### Computed ionisation energy, electron affinity and band gap of some films that contain mercury

Here we compare 14 films that contain mercury by their ionisation energy, electron affinity and band gap. The values are not measured but calculated, with HSE06@PBE in GPAW. The crystal structures had been relaxed beforehand with another method, PBEsol.

```
crystal           crystal structure                     film  ionisation energy (eV)  electron affinity (eV)  band gap (eV)
Na4HgP2(11-20)                 R-3m                    7.5 Å                    3.94                     2.8           1.12
ZnCd3HgTe5(010)                  Cm                    4.5 Å                    5.69                     3.1           2.57
MgZnHgS3(11-20)                P3m1                    4.0 Å                    7.08                     3.2           3.85
Zn2HgTe3(11-20)                P3m1                    6.6 Å                    5.56                     3.4           2.12
Mg3HgTe3S(11-20)               P3m1                    8.9 Å                    5.88                     3.4           2.44
TlHgSe(001)                       –   7 Å, Tl at the surface                    4.48                     3.5           0.95
ZnCdHgS3(11-20)                P3m1                    4.0 Å                    6.58                     3.7           2.91
MgCd2HgSe4(010)                  Cm                    6.4 Å                    6.20                     3.9           2.31
CdHgS2(11-20)                  P3m1                    6.2 Å                    6.54                     4.0           2.54
Zn3Hg2F10(001)                    –   8 Å, Hg at the surface                    8.70                     4.0           4.66
ZnHgS2(11-20)                  P3m1                    7.9 Å                    6.59                     4.1           2.51
CaHgF4(010)                    Cmmm                   11.1 Å                    8.54                     4.7           3.82
Hg5Te3Se2(110)                    –  12 Å, Se at the surface                    5.43                     4.7           0.72
Hg5Te3S2(110)                     –   12 Å, S at the surface                    5.56                     5.1           0.48
```

By and large, ionisation energy and band gap rise together in this table, with a higher ionisation energy usually meaning a larger band gap. The tendency has exceptions. One is Hg5Te3S2(110), which has a higher ionisation energy than Na4HgP2(11-20) (5.56 eV against 3.94 eV) but a band gap of 0.48 eV, smaller than the 1.12 eV of Na4HgP2(11-20). No crystal in the table exceeds Zn3Hg2F10(001) in ionisation energy, which reaches 8.70 eV there, and none falls below Na4HgP2(11-20), at 3.94 eV.